## Summary of net spin moment per atom and mean nearest-neighbour distance for crystals that contain selenium

The table below lists the net spin moment per atom and mean nearest-neighbour distance of 10 crystals that contain selenium, calculated at the WC level with SIESTA. Mean atomic mass is included for reference. It is set by the formula and is not a calculated quantity.

| crystal | structure | net moment per atom (μB) | mean nearest-neighbour distance (Å) | mean atomic mass (u) |
|---|---|---|---|---|
| NbVSe5 | Cm | 0.111 | 2.365 | 76.96 |
| V2CuSe4 | spinel | 0.439 | 2.407 | 68.76 |
| Cr2CuSe4 | spinel | 0.742 | 2.410 | 69.06 |
| MnHgSeS | P3m1 | 1.248 | 2.462 | 91.64 |
| Li2CrSe2 | P-4m2 | 0.800 | 2.548 | 44.76 |
| VSe | Cmcm | 0.000 | 2.583 | 64.96 |
| MnSe | NiAs type | 0.000 | 2.650 | 66.95 |
| Mn2Zn2Te3Se | P3m1 | 1.201 | 2.790 | 87.80 |
| Mg2Mn2Te3Se | P3m1 | 1.242 | 2.850 | 77.53 |
| Mn2Cd2Te3Se | P3m1 | 1.214 | 2.855 | 99.56 |

There is a general tendency for the net spin moment per atom to be larger where the mean atomic mass is higher. Compare NbVSe5 with Li2CrSe2: mean atomic mass 76.96 u against 44.76 u, net spin moment per atom 0.111 μB against 0.800 μB. Here the higher mean atomic mass comes with a smaller net spin moment per atom, contrary to the tendency. NbVSe5 and Mg2Mn2Te3Se have nearly the same mean atomic mass (76.96 u and 77.53 u) but clearly different net spin moments per atom (0.111 μB and 1.242 μB). The 3 crystals that contain tellurium have a mean net spin moment per atom of 1.219 μB, against 0.477 μB for the remainder.

Whether each of these crystals can actually be prepared is not shown by such calculations, and some of them are purely hypothetical.